**Table of formation energy and density of states near the Fermi level for crystals of three elements**

Using SIESTA with PBEsol, formation energy and density of states near the Fermi level were computed for 10 crystals of three elements, and these values make up the table below. Keep in mind that the mean atomic mass follows from the formula alone.

| crystal | structure | mean atomic mass (u) | formation energy (eV/atom) | DOS within 0.2 eV of the Fermi level (states/eV per atom) |
|---|---|---|---|---|
| TiNiSi4 | R-3m | 36.5 | -0.40 | 0.342 |
| TiNb2N3 | I4/mmm | 45.9 | -1.65 | 0.457 |
| VNi2Si | Pmc2_1 | 49.1 | -0.33 | 0.878 |
| MgSnS2 | P4/mmm | 51.8 | -0.95 | 0.059 |
| YHfN2 | R-3m | 73.9 | -2.20 | 0.214 |
| BaMgGa3 | I-4m2 | 74.2 | -0.46 | 0.347 |
| ZrHfN2 | P6_3/mmc | 74.4 | -2.23 | 0.107 |
| Fe2Co3Pt3 | P-4m2 | 109.2 | -0.12 | 0.826 |
| Fe2Co3Pt3 | P4mm | 109.2 | -0.10 | 0.797 |
| AuPdSn2 | P-3m1 | 135.2 | -0.32 | 0.358 |

At the top of the range stands Fe2Co3Pt3 (P4mm), with a formation energy of -0.10 eV/atom. At the bottom stands ZrHfN2, with -2.23 eV/atom. As a rule, though not without exceptions, a higher density of states near the Fermi level goes together with a higher formation energy in this table. TiNb2N3 runs against this trend. Its density of states near the Fermi level is higher than that of TiNiSi4 (0.457 states/eV per atom against 0.342 states/eV per atom), yet its formation energy is lower (-1.65 eV/atom against -0.40 eV/atom). Among the crystals, 3 contain nitrogen. Their mean formation energy is -2.03 eV/atom, while that of the others is -0.38 eV/atom.